# Results for crystals of space group P2/m that contain nitrogen: lattice parameter b, minimum direct gap and effective hole mass

For each of 14 crystals of space group P2/m that contain nitrogen, the workflow calculated the lattice parameter b, minimum direct gap and effective hole mass with r2SCAN, using VASP 6.6.1. The results are collected in the following table.

<table>
<tr><th>crystal</th><th>b (Å)</th><th>minimum direct gap (eV)</th><th>hole mass (mₑ)</th></tr>
<tr><td>Al5InN6</td><td>2.934</td><td>4.39</td><td>0.889</td></tr>
<tr><td>YAl2InN4</td><td>3.148</td><td>2.02</td><td>0.601</td></tr>
<tr><td>Sc5InN6</td><td>3.213</td><td>0.92</td><td>0.473</td></tr>
<tr><td>ScAlIn2N4</td><td>3.180</td><td>1.92</td><td>0.467</td></tr>
<tr><td>YSc4InN6</td><td>3.261</td><td>0.92</td><td>0.462</td></tr>
<tr><td>YSc2InN4</td><td>3.297</td><td>1.21</td><td>0.437</td></tr>
<tr><td>Y3Sc2GaN6</td><td>3.300</td><td>0.81</td><td>0.429</td></tr>
<tr><td>LuScIn2N4</td><td>3.317</td><td>2.44</td><td>0.422</td></tr>
<tr><td>Y6ScGaN8</td><td>3.371</td><td>0.76</td><td>0.421</td></tr>
<tr><td>Y6ScAlN8</td><td>3.364</td><td>0.63</td><td>0.399</td></tr>
<tr><td>YSc4GaN6</td><td>3.209</td><td>0.72</td><td>0.395</td></tr>
<tr><td>YSc4AlN6</td><td>3.194</td><td>0.56</td><td>0.369</td></tr>
<tr><td>YSc4BN6</td><td>3.082</td><td>0.64</td><td>0.367</td></tr>
<tr><td>Y3Sc2BN6</td><td>3.178</td><td>0.71</td><td>0.346</td></tr>
</table>

Sorting the table by lattice parameter b does not bring the minimum direct gap into any recognisable order. With lattice parameter b values of 3.300 Å and 3.317 Å, Y3Sc2GaN6 and LuScIn2N4 are close in this respect, but their minimum direct gap values of 0.81 eV and 2.44 eV set them clearly apart. With one element stepping down its group through YSc4BN6 3.082 Å, YSc4AlN6 3.194 Å, YSc4GaN6 3.209 Å, YSc4InN6 3.261 Å, the lattice parameter b rises from each member to the next. Looking at the lattice parameter b column, Y6ScGaN8 stands at the top with 3.371 Å, whereas Al5InN6, at 2.934 Å, has the smallest lattice parameter b of the table.